Table of density of states near the Fermi level and substitution energy for hafnium-doped crystals that contain copper

The table below lists the density of states near the Fermi level and substitution energy of 7 hafnium-doped crystals that contain copper, which I calculated with r2SCAN in VASP 6.6.1.

| crystal | crystal structure | defect | DOS within 0.4 eV of the Fermi level (states/eV per atom) | substitution energy (eV) |
|---|---|---|---|---|
| Cu3SbSe4 | I-42m | Hf-doped, cell of 32 atoms | 0.398 | −3.031 |
| TiNbAl5Cu | P4/mmm | Hf-doped, cell of 32 atoms | 0.640 | 0.245 |
| Cu | fcc | Hf-doped, cell of 27 atoms | 0.322 | 0.461 |
| YCuAsP | P4/nmm | Hf-doped, cell of 32 atoms | 0.163 | 1.219 |
| ScInCu | P6_3/mmc | Hf-doped, cell of 36 atoms | 0.627 | 0.665 |
| Ti2Cu | I4/mmm | Hf-doped, cell of 27 atoms | 0.650 | 0.083 |
| Ca2Cu6P5 | I4/mmm | Hf-doped, cell of 26 atoms | 0.177 | 2.300 |

Crystals with a higher density of states near the Fermi level tend to have a lower substitution energy, though not in every case. Not every crystal fits. Compared with Hf-doped Cu3SbSe4, Hf-doped TiNbAl5Cu has a higher density of states near the Fermi level (0.640 states/eV per atom versus 0.398 states/eV per atom) but a higher substitution energy (0.245 eV versus −3.031 eV). Hf-doped Ti2Cu has the highest density of states near the Fermi level in the table, at 0.650 states/eV per atom, and Hf-doped YCuAsP the lowest density of states near the Fermi level, at 0.163 states/eV per atom. I treat the defects as neutral, with energies for exchanging atoms with the pure elements.